Results for the density and volume per atom of crystals that contain copper

We calculated the density and volume per atom of 12 crystals that contain copper with MACE-MPA-0, using MACE, and collected the results in the table below.

\begin{tabular}{lrrr}
\hline
crystal & structure & density (g/cm³) & volume per atom (Å³) \\
\hline
GaInCu2Se4 & Aem2 & 5.39 & 24.2 \\
AlGaCu2Se4 & I-4 & 4.99 & 22.5 \\
Ce4Cu2AuPd & Pmmm & 9.55 & 21.5 \\
BaCuRuAs2 & I-4m2 & 6.98 & 21.5 \\
Cu2S & Pn-3m & 4.33 & 20.4 \\
Mg6GaCu & Amm2 & 2.88 & 20.1 \\
CuAg2Sn & Heusler & 9.21 & 17.9 \\
CaZn3Cu2 & Cmmm & 5.99 & 16.8 \\
Al5Cu & P-3m1 & 3.53 & 15.6 \\
Ti7Al4Cu3 & P4mm & 4.87 & 15.4 \\
CuPt3 & Pmmm & 18.19 & 14.8 \\
Al4Cu3 & C2/m & 5.06 & 14.0 \\
\hline
\end{tabular}

Of the crystals listed, CuPt3 had the highest density (18.19 g/cm³) and Mg6GaCu the lowest (2.88 g/cm³). No clear relation between the density and the volume per atom was found in this table. Density was obtained as the mean atomic mass divided by the volume per atom. With mass in u and volume in Å³, the quotient was multiplied by 1.6605 to give g/cm³. A close match in density between AlGaCu2Se4 (4.99 g/cm³) and Al4Cu3 (5.06 g/cm³) was not reflected in the volume per atom, which was 22.5 Å³ and 14.0 Å³, respectively.